Point defects in crystals that contain hafnium compared by defect formation energy, maximum shift of a host atom and outward shift of the neighbours

For 16 point defects in crystals that contain hafnium we calculated the defect formation energy, maximum shift of a host atom and outward shift of the neighbours with MACE-MPA-0+D3(BJ), running MACE, and the results are summarised below.

<table>
<tr><th>crystal</th><th>crystal structure</th><th>defect</th><th>defect formation energy (eV)</th><th>max. shift of a host atom (Å)</th><th>mean outward shift of neighbours (Å)</th></tr>
<tr><td>HfTiCl8</td><td>P2</td><td>Cl vacancy (site 4 of 4), cell of 29 atoms</td><td>2.707</td><td>0.324</td><td>0.3</td></tr>
<tr><td>Zr2HfS6</td><td>P-3m1</td><td>Zr-on-Hf antisite, cell of 36 atoms</td><td>0.198</td><td>0.022</td><td>0.0</td></tr>
<tr><td>Zr2HfTiO8</td><td>I-4</td><td>Zr vacancy (4-fold site), cell of 23 atoms</td><td>14.582</td><td>1.264</td><td>0.5</td></tr>
<tr><td>HfSnSe3S</td><td>P3m1</td><td>Se-on-Sn antisite, cell of 24 atoms</td><td>1.906</td><td>0.037</td><td>0.0</td></tr>
<tr><td>Y2Hf2O7</td><td>C2/m</td><td>O vacancy (4-fold site), cell of 32 atoms</td><td>6.618</td><td>0.172</td><td>0.1</td></tr>
<tr><td>ZrHfSe2S2</td><td>P3m1</td><td>Se vacancy (next to 3 Zr), cell of 23 atoms</td><td>2.743</td><td>0.116</td><td>0.1</td></tr>
<tr><td>HfSnSeS3</td><td>P3m1</td><td>S-on-Sn antisite, cell of 24 atoms</td><td>3.125</td><td>0.328</td><td>0.0</td></tr>
<tr><td>Hf3TiO8</td><td>I-42m</td><td>Hf vacancy (8-fold site), cell of 23 atoms</td><td>16.898</td><td>0.349</td><td>0.2</td></tr>
<tr><td>HfSnSe4</td><td>P-3m1</td><td>Se vacancy (next to 3 Sn), cell of 23 atoms</td><td>1.382</td><td>0.703</td><td>0.0</td></tr>
<tr><td>Sr2HfO4</td><td>P4_2/ncm</td><td>Hf-on-Sr antisite, cell of 28 atoms</td><td>1.638</td><td>0.758</td><td>−0.3</td></tr>
<tr><td>Hf5SeS9</td><td>P3m1</td><td>S vacancy (site 8 of 9), cell of 44 atoms</td><td>3.655</td><td>0.289</td><td>0.3</td></tr>
<tr><td>ZrHf3Se3S5</td><td>Cm</td><td>Se vacancy (site 2 of 3), cell of 23 atoms</td><td>3.236</td><td>0.134</td><td>0.1</td></tr>
<tr><td>ZrHfTi2S8</td><td>P3m1</td><td>Zr-on-Ti antisite (site 2 of 2), cell of 36 atoms</td><td>−0.801</td><td>0.111</td><td>0.1</td></tr>
<tr><td>HfNCl</td><td>R-3m</td><td>Hf vacancy, +1.6% biaxial strain in the (0001) plane, cell of 23 atoms</td><td>10.755</td><td>0.207</td><td>0.2</td></tr>
<tr><td>HfTiO4</td><td>P2_1</td><td>Ti-on-Hf antisite, cell of 24 atoms</td><td>1.873</td><td>0.127</td><td>−0.1</td></tr>
<tr><td>Hf3SeS5</td><td>P3m1</td><td>Hf vacancy (site 2 of 3), cell of 35 atoms</td><td>8.593</td><td>0.620</td><td>0.2</td></tr>
</table>

Of these crystals, the Hf vacancy in Hf3TiO8 has the highest defect formation energy, at 16.898 eV, whilst the Zr-on-Ti antisite in ZrHfTi2S8 has the lowest defect formation energy, at −0.801 eV. On the whole, the defect formation energy is higher where the outward shift of the neighbours is larger. Compare the Cl vacancy in HfTiCl8 and the O vacancy in Y2Hf2O7: 0.3 Å against 0.1 Å for the outward shift of the neighbours, but 2.707 eV against 6.618 eV for the defect formation energy, so the defect formation energy of the Cl vacancy in HfTiCl8 is lower despite its larger outward shift of the neighbours. The mean defect formation energy is 8.322 eV for the 5 crystals that contain oxygen and 3.409 eV for the others.